Table 1 gives calculated values of volume per atom and density for 8 crystals that contain gallium. The calculations used PBE and were run in the unnamed plane-wave code. The mean atomic mass is not a calculated result. It follows directly from the chemical formula.

| crystal | structure | volume per atom (Å³) | density (g/cm³) | mean atomic mass (u) |
|---|---|---|---|---|
| Zn2Ga | cubic Laves | 17.0 | 6.5 | 66.8 |
| AlGa3Sb4 | I-42m | 30.0 | 5.0 | 90.4 |
| Ga2Cl3 | Pn-3m | 29.3 | 2.8 | 49.2 |
| GaCu6Si | P1 | 12.5 | 8.0 | 59.9 |
| Ga3AsP2 | P3m1 | 21.8 | 4.4 | 57.7 |
| GaAl3As4 | Pm | 23.6 | 4.0 | 56.3 |
| Ga2SnO4 | R-3m | 13.6 | 5.6 | 46.0 |
| Ga2SiS | P-4m2 | 22.4 | 3.7 | 49.9 |

Of the crystals listed, GaCu6Si has the highest density, at 8.0 g/cm³. The lowest density belongs to Ga2Cl3, at 2.8 g/cm³. Crystals with a larger volume per atom tend to have a lower density. AlGa3Sb4 runs against this tendency when compared with Ga2SiS. Its volume per atom is larger, with 30.0 Å³ as opposed to 22.4 Å³. Its density, however, is higher, with 5.0 g/cm³ as opposed to 3.7 g/cm³. Density equals mean atomic mass divided by volume per atom. For AlGa3Sb4 the mean atomic mass is 90.4 u, compared with 49.9 u for Ga2SiS. This heavier mass outweighs the larger volume per atom of AlGa3Sb4. AlGa3Sb4 is therefore the denser crystal. Volumes from PBE tend to exceed measured values a little. As a result, the calculated densities are slightly low.